## Crystals of space group P3m1 that contain sulfur: volume per atom and band gap

Here are 12 crystals of space group P3m1 that contain sulfur. The columns show volume per atom and band gap. These are calculated values. The method is revTPSS, and the program is VASP. The mean atomic mass comes straight from the chemical formula. It is not part of the calculations.

```
crystal  mean atomic mass (u)  volume per atom (Å³)  band gap (eV)
NaLiSO                     19                  16.7          0.421
Al2CS                      25                  15.5          1.663
RbLiSO                     35                  23.2          1.175
Ga2CS                      46                  16.1          1.212
CsLiSO                     47                  26.0          1.172
Ni2SeS                     57                  16.9          0.000
MgCdSeS                    62                  26.1          1.876
In2CS                      68                  21.1          0.000
GeSnSeS                    76                  23.9          0.000
Cd2SeS                     84                  27.4          0.910
SnPbSeS                   109                  27.4          0.000
Hg2SeS                    128                  28.3          0.000
```

There is a trend here. Where the volume per atom is larger, the mean atomic mass is mostly higher as well. CsLiSO and In2CS break this trend. CsLiSO has the larger volume per atom of the two, 26.0 Å³ against 21.1 Å³. Yet its mean atomic mass is lower: 47 u against 68 u.

A further exception follows. For RbLiSO, the volume per atom is 23.2 Å³. For Ni2SeS, it is 16.9 Å³. So RbLiSO has the larger volume per atom. But the mean atomic mass of RbLiSO is lower, at 35 u against 57 u for Ni2SeS. Averages help here. The 3 crystals that contain carbon reach a mean volume per atom of 17.6 Å³. The rest give a mean of 24.0 Å³. Calculations like these leave one question open. Can each crystal actually be made? They do not say, and some crystals here are only predicted.